**Crystals that contain arsenic: minimum direct gap and volume per atom from calculation**

Unnamed-code calculations at the r2SCAN level supplied the minimum direct gap and volume per atom of the 10 crystals that contain arsenic collected here. The mean atomic mass column is read off the formula, not computed in the runs. Calculations of this kind do not show whether all of these crystals can be made. Some of them exist only on paper.

| crystal | structure | minimum direct gap (eV) | mean atomic mass (u) | volume per atom (Å³) |
|---|---|---|---|---|
| NbAsO4 | Pnna | 3.20 | 38.6 | 13.445 |
| Al3InAs4 | Amm2 | 1.63 | 61.9 | 24.169 |
| Ga2InAsP2 | Imm2 | 1.17 | 65.2 | 22.749 |
| GaSb4As5 | Cm | 1.04 | 93.1 | 32.480 |
| GaBAs2 | R3m | 0.62 | 57.6 | 18.121 |
| Ag3AsO4 | R3c | 0.57 | 57.8 | 14.465 |
| Ca3HfAs2C | P-6m2 | 0.51 | 65.8 | 24.146 |
| MgPbAsP | I2_12_12_1 | 0.48 | 84.4 | 27.790 |
| Ga2InAs3 | P3m1 | 0.29 | 79.8 | 24.636 |
| Ga7Sb4As3 | Cm | 0.25 | 85.7 | 26.113 |

Of all the crystals listed, GaSb4As5 has the largest volume per atom (32.480 Å³) and NbAsO4 the smallest volume per atom (13.445 Å³). In most rows, volume per atom and mean atomic mass move together: a larger volume per atom usually comes with a higher mean atomic mass. Al3InAs4 and Ga2InAsP2 do not fit the pattern. The volume per atom of Al3InAs4, 24.169 Å³, is larger than that of Ga2InAsP2, 22.749 Å³, but its mean atomic mass is lower: 61.9 u versus 65.2 u.